### Point defects in crystals that contain zinc compared by gap between filled and empty levels, change in volume per atom and substitution energy

Here we collect calculated values of the gap between filled and empty levels, change in volume per atom and substitution energy for 14 point defects in crystals that contain zinc. Every value comes from HSE06 calculations run in the unnamed code.

\begin{tabular}{lrrrrr}
\hline
crystal & crystal structure & defect & gap between filled and empty levels (eV) & change in volume (\%) & substitution energy (eV) \\
\hline
ZnGeO3 & Pnma & P-doped, cell of 40 atoms & 1.685 & 4.54 & 6.7 \\
ZnCd5Se2S4 & Cm & Cl-doped, cell of 24 atoms & 0.000 & 2.70 & 1.0 \\
ZnGa2O4 & spinel & As-doped, cell of 28 atoms & 2.144 & 2.43 & 4.1 \\
ZnAg2SiO4 & Pc & Cd-doped, cell of 32 atoms & 2.083 & 2.21 & 1.1 \\
TiZnO3 & R-3 & Cd-doped, cell of 40 atoms & 4.835 & 1.82 & 1.0 \\
ZnCu2SiS4 & Pmn2\_1 & Cd-doped, cell of 32 atoms & 2.561 & 1.59 & 0.4 \\
ZnTe & zinc blende & P-doped, cell of 32 atoms & 0.000 & 1.12 & 4.3 \\
ZnGa2S4 & P-42m & P-doped, cell of 28 atoms & 1.779 & 0.89 & 2.0 \\
Zn2GeSnAs4 & I-4 & Pb-doped, cell of 40 atoms & 0.737 & 0.50 & 0.7 \\
Sr2ZnSb2 & Ibam & Sn-doped, cell of 30 atoms & 0.000 & 0.14 & 1.7 \\
Zn3Cd2Se4S & R3m & Mg-doped, cell of 40 atoms & 1.874 & -0.56 & -1.5 \\
Cu2ZnSnS4 & I-4 & Ta-doped, cell of 32 atoms & 0.590 & -0.62 & -0.5 \\
ZnHgSn2Sb4 & I-4 & Al-doped, cell of 32 atoms & 0.000 & -1.50 & -0.1 \\
ZnSnAs2 & I-42d & Si-doped, cell of 32 atoms & 0.819 & -1.98 & 0.1 \\
\hline
\end{tabular}

For the change in volume per atom, the extremes are P-doped ZnGeO3 (4.54 %) and Si-doped ZnSnAs2 (-1.98 %), the former being the largest and the latter the smallest. There is a tendency, rather than a strict rule, for a higher substitution energy to accompany a larger change in volume per atom. One case running against this is P-doped ZnTe, whose substitution energy (4.3 eV) exceeds that of Cl-doped ZnCd5Se2S4 (1.0 eV) while its change in volume per atom (1.12 %) is smaller than that of Cl-doped ZnCd5Se2S4 (2.70 %). The defects are neutral, and their energies refer to atoms exchanged with the pure elements.